# Computed mean nearest-neighbour distance and ionisation energy of selected films that contain silicon

For 10 films that contain silicon, the mean nearest-neighbour distance and ionisation energy were computed with PBEsol, using GPAW. The results are given in the table.

\begin{tabular}{lrrrr}
\hline
crystal & crystal structure & film & mean nearest-neighbour distance (Å) & ionisation energy (eV) \\
\hline
SnSiO4(010) & Cmmm & 12.9 Å & 1.85 & 7.3 \\
Si3C(100) & Pmn2\_1 & 6.7 Å & 1.85 & 4.7 \\
ZnSiP2(11-20) & P3m1 & 3.7 Å & 2.19 & 5.8 \\
SiO2(100) & I4\_1/amd & 5.3 Å & 1.70 & 6.9 \\
SrAl2Si2(11-20) & – & 8 Å, Sr at the surface & 2.60 & 3.7 \\
SiGeO4(100) & Pmn2\_1 & 8.3 Å & 1.76 & 6.9 \\
Si2GeC(11-20) & P3m1 & 6.9 Å & 2.05 & 4.6 \\
Si2PbC3(11-20) & P3m1 & 8.2 Å & 1.87 & 4.1 \\
Si4F(111) & – & 13 Å, H-capped, F at the surface & 2.06 & 6.6 \\
CaMg3Si2(111) & – & 15 Å, Ca at the surface & 2.76 & 1.9 \\
\hline
\end{tabular}

The ionisation energy and the mean nearest-neighbour distance tend to move in opposite directions here: a higher ionisation energy usually comes with a smaller mean nearest-neighbour distance. The trend does not hold for ZnSiP2(11-20) and Si2PbC3(11-20). The ionisation energy is 5.8 eV for ZnSiP2(11-20) and 4.1 eV for Si2PbC3(11-20), while the mean nearest-neighbour distance is 2.19 Å and 1.87 Å respectively, so the mean nearest-neighbour distance of ZnSiP2(11-20) is larger.

Likewise, Si4F(111) has a higher ionisation energy than Si3C(100) (6.6 eV and 4.7 eV), but its mean nearest-neighbour distance is larger than that of Si3C(100): 2.06 Å for Si4F(111) compared with 1.85 Å for Si3C(100). The mean nearest-neighbour distance ranges from 1.70 Å for SiO2(100) to 2.76 Å for CaMg3Si2(111).